## Minimum direct gap, electron affinity, surface energy and mean nearest-neighbour distance of films with (101) faces

Calculated minimum direct gap, electron affinity, surface energy and mean nearest-neighbour distance of 11 films with (101) faces (PBEsol, VASP 6.6.1).

```json
[
  {"crystal": "Cu2SiO4(101)", "crystal structure": "I-42m", "film": "3.9 Å", "minimum direct gap (eV)": 0.31, "electron affinity (eV)": 6.9, "surface energy (J/m²)": 0.6, "mean nearest-neighbour distance (Å)": 1.6910},
  {"crystal": "ZrGeO4(101)", "crystal structure": "I4_1/a", "film": "8.8 Å", "minimum direct gap (eV)": 3.37, "electron affinity (eV)": 2.8, "surface energy (J/m²)": 1.6, "mean nearest-neighbour distance (Å)": 1.8237},
  {"crystal": "TiO2(101)", "crystal structure": "I4_1/amd", "film": "14.0 Å", "minimum direct gap (eV)": 2.81, "electron affinity (eV)": 5.1, "surface energy (J/m²)": 0.6, "mean nearest-neighbour distance (Å)": 1.8727},
  {"crystal": "LiMgN(101)", "crystal structure": "P4_2/mmc", "film": "11.5 Å", "minimum direct gap (eV)": 1.26, "electron affinity (eV)": 2.0, "surface energy (J/m²)": 0.8, "mean nearest-neighbour distance (Å)": 2.0879},
  {"crystal": "PtS(101)", "crystal structure": "P4_2/mmc", "film": "9.0 Å", "minimum direct gap (eV)": 0.62, "electron affinity (eV)": 5.1, "surface energy (J/m²)": 1.0, "mean nearest-neighbour distance (Å)": 2.2609},
  {"crystal": "Bi2SeO2(101)", "crystal structure": "I4/mmm", "film": "11.1 Å", "minimum direct gap (eV)": 1.44, "electron affinity (eV)": 3.3, "surface energy (J/m²)": 0.5, "mean nearest-neighbour distance (Å)": 2.3542},
  {"crystal": "Bi2TeO2(101)", "crystal structure": "I4/mmm", "film": "11.3 Å", "minimum direct gap (eV)": 0.68, "electron affinity (eV)": 3.4, "surface energy (J/m²)": 0.5, "mean nearest-neighbour distance (Å)": 2.4068},
  {"crystal": "SrFe2As2(101)", "crystal structure": "I4/mmm", "film": "3.7 Å", "minimum direct gap (eV)": 0.29, "electron affinity (eV)": 4.3, "surface energy (J/m²)": 1.3, "mean nearest-neighbour distance (Å)": 2.4353},
  {"crystal": "TlS(101)", "crystal structure": "I4/mcm", "film": "10.2 Å", "minimum direct gap (eV)": 1.06, "electron affinity (eV)": 3.8, "surface energy (J/m²)": 0.3, "mean nearest-neighbour distance (Å)": 2.6048},
  {"crystal": "InTlSe2(101)", "crystal structure": "I4/mcm", "film": "5.2 Å", "minimum direct gap (eV)": 1.55, "electron affinity (eV)": 3.3, "surface energy (J/m²)": 0.2, "mean nearest-neighbour distance (Å)": 2.7554},
  {"crystal": "Na4SeS(101)", "crystal structure": "P4/mmm", "film": "15.3 Å", "minimum direct gap (eV)": 2.18, "electron affinity (eV)": 1.8, "surface energy (J/m²)": 0.3, "mean nearest-neighbour distance (Å)": 2.8355}
]
```

Crystals with a higher surface energy mostly have a smaller mean nearest-neighbour distance. SrFe2As2(101) is an exception: its surface energy is higher than that of Cu2SiO4(101) (1.3 J/m² against 0.6 J/m²), yet its mean nearest-neighbour distance is larger (2.4353 Å against 1.6910 Å). At 2.8355 Å, the mean nearest-neighbour distance of Na4SeS(101) is the largest mean nearest-neighbour distance in the table. At 1.6910 Å, that of Cu2SiO4(101) is the smallest mean nearest-neighbour distance.